# Calculated density of states near the Fermi level and distance to the site's neighbours of point defects in crystals that contain niobium

In the following table, 10 point defects in crystals that contain niobium are compared by their density of states near the Fermi level and distance to the site's neighbours, as calculated with PBEsol in VASP 6.6.1.

| crystal | crystal structure | defect | DOS within 0.4 eV of the Fermi level (states/eV per atom) | mean distance to neighbours (Å) |
|---|---|---|---|---|
| TiNbCo4 | F-43m | Sn-doped, cell of 24 atoms | 1.43 | 2.8022 |
| NbCoSb | half-Heusler | Ga-doped, cell of 24 atoms | 1.08 | 2.5103 |
| Nb2CN | Imm2 | 25% B | 0.59 | 2.2599 |
| NbAl10W | P312 | Hg-doped, cell of 48 atoms | 0.41 | 2.8739 |
| NbP | WC type | 12.5% Cr, +1.5% biaxial strain in the (0001) plane | 0.37 | 2.4447 |
| Ta2Nb2CN3 | Cm | 25% Bi | 0.35 | 2.4123 |
| TaNb2CN2 | P3m1 | W-doped, cell of 24 atoms | 0.30 | 2.1760 |
| ZrNbC2 | R-3m | W-doped, cell of 28 atoms | 0.30 | 2.2069 |
| Nb2CS2 | – | 7.14% Sb, sheet | 0.28 | 2.9021 |
| NbAl3 | I4/mmm | Ta-doped, cell of 36 atoms | 0.15 | 2.8138 |

A trend linking the distance to the site's neighbours to the density of states near the Fermi level cannot be discerned among these values. With almost equal distance to the site's neighbours values of 2.8022 Å and 2.8138 Å, Sn-doped TiNbCo4 and Ta-doped NbAl3 nevertheless show distinctly different density of states near the Fermi level values, 1.43 states/eV per atom and 0.15 states/eV per atom. At 1.43 states/eV per atom, Sn-doped TiNbCo4 has the highest density of states near the Fermi level in the table, and Ta-doped NbAl3, at 0.15 states/eV per atom, has the lowest.